In the table, 6 films with (010) faces appear with their electron affinity, band gap and ionisation energy. Each value was calculated with revPBE in Quantum ESPRESSO 7.5. All crystal structures had been relaxed beforehand with PBEsol.

| crystal | crystal structure | film | electron affinity (eV) | band gap (eV) | ionisation energy (eV) |
|---|---|---|---|---|---|
| ZrTiPb2O6(010) | Amm2 | 16.0 Å | 2.759 | 2.6 | 5.31 |
| Ta2O5(010) | Pmmn | 19.5 Å | 4.420 | 1.0 | 5.45 |
| AlHO2(010) | Pnma | 7.1 Å | 2.327 | 4.0 | 6.36 |
| GeSnS2(010) | Cm | 3.9 Å | 3.488 | 1.3 | 4.78 |
| ZnCdO2(010) | Pmc2_1 | 18.0 Å | 4.987 | 0.4 | 5.36 |
| BiSb3Te4Se2(010) | Cm | 8.4 Å | 3.962 | 0.8 | 4.75 |

On the whole, the electron affinity was smaller where the band gap was larger. This did not hold for Ta2O5(010) and BiSb3Te4Se2(010). Although the band gap was larger for Ta2O5(010) (1.0 eV) than for BiSb3Te4Se2(010) (0.8 eV), the electron affinity of Ta2O5(010) (4.420 eV) was larger than that of BiSb3Te4Se2(010) (3.962 eV). Reading down the column, we found the largest band gap for AlHO2(010) (4.0 eV) and the smallest band gap for ZnCdO2(010) (0.4 eV).